### Computed work function and mean nearest-neighbour distance of films with (100) faces that contain arsenic

For 10 films with (100) faces that contain arsenic, the work function and mean nearest-neighbour distance were calculated with PBEsol using GPAW, and the results are collected in the table.

```
crystal         crystal structure                    film  work function (eV)  mean nearest-neighbour distance (Å)
VZn2BAs4(100)                 I-4                  13.4 Å                4.67                                 2.21
CuAgAs2S2(100)             Pmn2_1                   7.6 Å                5.10                                 2.28
Nb2AsP(100)                  Pmm2                   8.4 Å                4.65                                 2.50
NbAs(100)                  I4_1md                   3.4 Å                4.91                                 2.50
SrCu2As2(100)              I4/mmm                   8.3 Å                3.52                                 2.52
MoAs2(100)                   C2/m                  15.8 Å                4.53                                 2.54
CaPd2As2(100)              I4/mmm                   6.4 Å                4.13                                 2.57
NaAs(100)              P2_12_12_1                   8.9 Å                3.44                                 2.69
SrAg2As2(100)              P4/nmm                   6.6 Å                4.21                                 2.74
In3SbAs2(100)                   –  8 Å, As at the surface                4.34                                 2.93
```

On the whole, the work function was smaller where the mean nearest-neighbour distance was larger, although the tendency was not strict. In3SbAs2(100) did not follow this tendency. Its mean nearest-neighbour distance was larger than that of SrCu2As2(100) (2.93 Å against 2.52 Å), yet its work function was larger, at 4.34 eV against 3.52 eV. For Nb2AsP(100) and SrCu2As2(100), the mean nearest-neighbour distance was almost the same (2.50 Å and 2.52 Å), while the work function was clearly different (4.65 eV and 3.52 eV).